How crystals of space group I-42d compare in band gap, density and volume per atom

Calculations with optB88-vdW in VASP 6.6.1 supply the band gap, density and volume per atom of 8 crystals of space group I-42d, which the following table sets side by side. One column, the mean atomic mass, stands apart: the formula determines it, not the calculations.

```
crystal  mean atomic mass (u)  band gap (eV)  density (g/cm³)  volume per atom (Å³)
LiPN2                      16            3.9              2.9                 9.400
SiO2                       20            5.8              2.3                14.592
MgSiP2                     29            1.5              2.2                21.096
MgSiAs2                    51            1.3              3.5                24.008
GaCuSe2                    73            0.0              5.3                22.627
AlCuTe2                    86            1.0              5.1                28.027
MgCdTe2                    98            1.4              4.7                34.858
InCuTe2                   108            0.0              5.8                31.138
```

Crystals with a larger volume per atom mostly have a higher mean atomic mass as well. With a volume per atom of 24.008 Å³, MgSiAs2 outranks GaCuSe2 at 22.627 Å³. Its mean atomic mass, however, comes out lower: 51 u for MgSiAs2 against 73 u for GaCuSe2. The volume per atom ranges from 9.400 Å³ for LiPN2 up to 34.858 Å³ for MgCdTe2. On average, the volume per atom comes to 31.341 Å³ for the 3 crystals that contain tellurium and to 18.345 Å³ for the rest.